**A table of band gaps for crystals that contain tin**

Collected here are the band gaps of 16 crystals that contain tin, as obtained from PBEsol+D3 calculations in GPAW. Prior to the calculations reported here, each structure was relaxed with r2SCAN+D3(BJ). As for the mean atomic mass, it follows from the formula rather than from the calculations.

| crystal | band gap (eV) | mean atomic mass (u) |
|---|---|---|
| Sn3TeSe8 (R-3m) | 0.0 | 92.96 |
| CdSnTeSe (P-6m2) | 0.0 | 109.42 |
| SnTeS (P3m1) | 0.0 | 92.79 |
| SnBiBr (P3m1) | 0.0 | 135.86 |
| GeSn2Se6 (P-31m) | 0.3 | 87.10 |
| AlSnTe3 (P-31m) | 0.4 | 105.70 |
| SnPbI6 (R3) | 0.7 | 135.91 |
| Sn3Se5S (Cm) | 0.7 | 87.01 |
| ZnSnO2 (P2_1/m) | 0.9 | 54.02 |
| Sn2SeS3 (Cm) | 1.1 | 68.76 |
| SnSe2 (Ibam) | 1.2 | 92.22 |
| SnS2 (CdI2 type) | 1.3 | 60.94 |
| ZnSnO2 (P4mm) | 1.4 | 54.02 |
| MgSnO2 (P4mm) | 1.5 | 43.75 |
| MgSnO2 (P2_1/m) | 1.7 | 43.75 |
| SnH9C3I (P2_1/m) | 3.8 | 20.77 |

In most cases, a crystal with a larger band gap has a lower mean atomic mass. Compared with SnTeS, SnPbI6 has the larger band gap (0.7 eV against 0.0 eV). Even so, its mean atomic mass is higher: 135.91 u against 92.79 u. Averaged over the 4 crystals that contain tellurium, the band gap is 0.1 eV. For the remaining crystals the mean is 1.2 eV.